The volume per atom and density given here for 16 crystals that contain vanadium are calculated values (SevenNet-0, SevenNet). Unlike the other columns, the mean atomic mass was derived from the formula.

```
crystal,mean atomic mass (u),volume per atom (Å³),density (g/cm³)
VW (Cmmm),117.4,14.885,13.096
HfVCoSi2 (I-4m2),68.9,14.385,7.954
TaVSi2AsP (P4mm),65.7,14.843,7.346
V3Ge (Pm-3n),56.4,13.540,6.912
V3Ni (Pm-3n),52.9,12.808,6.856
VAs (Pnma),62.9,15.467,6.756
ScNb2VB4 (Amm2),40.6,11.283,5.978
V5CrSi2 (P-4m2),45.4,12.757,5.904
V3Si (Pm-3n),45.2,13.044,5.758
VSi2 (P6_222),35.7,12.802,4.631
VSi2 (P6_422),35.7,12.802,4.631
TiVO4 (I4_1md),27.1,10.563,4.266
TiVO4 (Pc),27.1,10.584,4.257
Ti3VO8 (Cmmm),26.9,10.645,4.193
VAlO4 (P-42_1m),23.7,9.907,3.965
V4GaS8 (F-43m),40.8,17.765,3.811
```

Crystals with a higher mean atomic mass tend to have a larger volume per atom, although not without exception. An exception is HfVCoSi2: its mean atomic mass is higher than that of V4GaS8 (68.9 u against 40.8 u), yet its volume per atom is smaller (14.385 Å³ against 17.765 Å³). For the 4 crystals that contain oxygen, the mean volume per atom is 10.425 Å³. For the remaining crystals it is 13.865 Å³.